# The formation energy and mean nearest-neighbour distance of crystals that contain barium

Calculations with SevenNet-0, carried out in SevenNet, give the formation energy and mean nearest-neighbour distance of the 11 crystals that contain barium listed below. Derived from the formula alone, the mean atomic mass is not a calculated result.

| crystal | structure | formation energy (eV/atom) | mean nearest-neighbour distance (Å) | mean atomic mass (u) |
|---|---|---|---|---|
| Ba2CuTe3 | P-6 | -0.9876 | 2.801 | 120.2 |
| Ba2Sn3PbO9 | P4/mmm | -1.9496 | 2.250 | 65.5 |
| BaSrHfNbO6 | F-43m | -3.0655 | 2.237 | 59.2 |
| BaTiS3 | P6_3/mmc | -1.6890 | 2.628 | 56.3 |
| BaZr2SnO6 | P4/mmm | -2.7801 | 2.281 | 53.4 |
| BaSrRu2O6 | Fm-3m | -1.7577 | 2.179 | 52.3 |
| Ba2LiScO4 | P4/mmm | -2.6997 | 2.157 | 48.8 |
| BaSr2Zr3O9 | P4/mmm | -3.2380 | 2.275 | 48.7 |
| BaTiO3 | Amm2 | -3.1403 | 2.068 | 46.6 |
| Ba2SrCaO8 | Immm | -1.8529 | 1.881 | 44.2 |
| BaSrTi2O6 | I4mm | -3.1528 | 2.078 | 41.7 |

With 2.801 Å, Ba2CuTe3 shows the largest mean nearest-neighbour distance of the set, whereas Ba2SrCaO8, at 1.881 Å, shows the smallest mean nearest-neighbour distance. In most cases, a crystal with a larger mean nearest-neighbour distance also has a higher mean atomic mass. For BaTiS3 and Ba2Sn3PbO9 the tendency does not hold. With 2.628 Å, the mean nearest-neighbour distance of BaTiS3 is larger than the 2.250 Å of Ba2Sn3PbO9, yet its mean atomic mass, 56.3 u, is lower than 65.5 u. Another counterexample is provided by BaZr2SnO6 and BaSrHfNbO6. With 2.281 Å, BaZr2SnO6 has a larger mean nearest-neighbour distance than BaSrHfNbO6, which has 2.237 Å, but the mean atomic mass of BaZr2SnO6, 53.4 u, is lower than that of BaSrHfNbO6, 59.2 u.